This table gives the volume per atom, lattice parameter c and density of 8 crystals of space group I-42m. The values are results of calculations with PBEsol+D3(BJ) in GPAW 26.7.0.

```json
[
  {"crystal": "CdCu2SnSe4", "volume per atom (Å³)": 23.26, "c (Å)": 11.2703, "density (g/cm³)": 6.016},
  {"crystal": "CdCu2GeSe4", "volume per atom (Å³)": 21.97, "c (Å)": 10.8973, "density (g/cm³)": 5.934},
  {"crystal": "Cu2ZnSnSe4", "volume per atom (Å³)": 21.97, "c (Å)": 11.2048, "density (g/cm³)": 5.923},
  {"crystal": "In2CdSe4", "volume per atom (Å³)": 26.51, "c (Å)": 11.4614, "density (g/cm³)": 5.888},
  {"crystal": "In2CdSnAs4", "volume per atom (Å³)": 27.14, "c (Å)": 11.9471, "density (g/cm³)": 5.817},
  {"crystal": "Mg2AlAuTe4", "volume per atom (Å³)": 30.21, "c (Å)": 12.3893, "density (g/cm³)": 5.380},
  {"crystal": "In2CdSnP4", "volume per atom (Å³)": 24.45, "c (Å)": 11.5385, "density (g/cm³)": 4.964},
  {"crystal": "ZnCu2GeS4", "volume per atom (Å³)": 17.78, "c (Å)": 10.4622, "density (g/cm³)": 4.593}
]
```

The lattice parameter c and the volume per atom tend to rise together. Where the lattice parameter c is larger, the volume per atom is mostly larger too. Compare In2CdSnP4 and In2CdSe4. The lattice parameter c of In2CdSnP4 is larger, at 11.5385 Å against 11.4614 Å. Yet its volume per atom is smaller: 24.45 Å³ against 26.51 Å³. The volume per atom reaches its maximum for Mg2AlAuTe4 and its minimum for ZnCu2GeS4. The two values are 30.21 Å³ and 17.78 Å³.